**Calculated elastic constant C44 and Young's modulus for crystals that contain magnesium**

We calculated elastic constant C44 and Young's modulus for 8 crystals that contain magnesium. The method was CHGNet 0.3.0, and the program was the chgnet package.

| crystal | structure | C44 (GPa) | Young's modulus (GPa) |
|---|---|---|---|
| Mg2Pb | antifluorite | 0.61 | 2 |
| Mg3Al | Cu3Au type | 12.08 | 28 |
| Mg3Sc | Cu3Au type | 16.92 | 28 |
| MgCd2O3 | P3m1 | 9.95 | 39 |
| MgCdCo4O6 | P3m1 | 16.49 | 53 |
| MgCr2O4 | spinel | 54.29 | 121 |
| Mg2TaMoO6 | R3 | 59.31 | 133 |
| Mg3NiO4 | Pm-3m | 77.91 | 178 |

- The highest elastic constant C44 belongs to Mg3NiO4. The lowest belongs to Mg2Pb.
- The elastic constant C44 and the Young's modulus tend to rise together.
- One exception involves Mg3Sc and MgCd2O3. Of the two, Mg3Sc has the higher elastic constant C44, 16.92 GPa to 9.95 GPa. Its Young's modulus, at 28 GPa, is lower than the 39 GPa of MgCd2O3.
- For the 5 crystals that contain oxygen, the mean elastic constant C44 is 43.59 GPa. For the rest it is 9.87 GPa.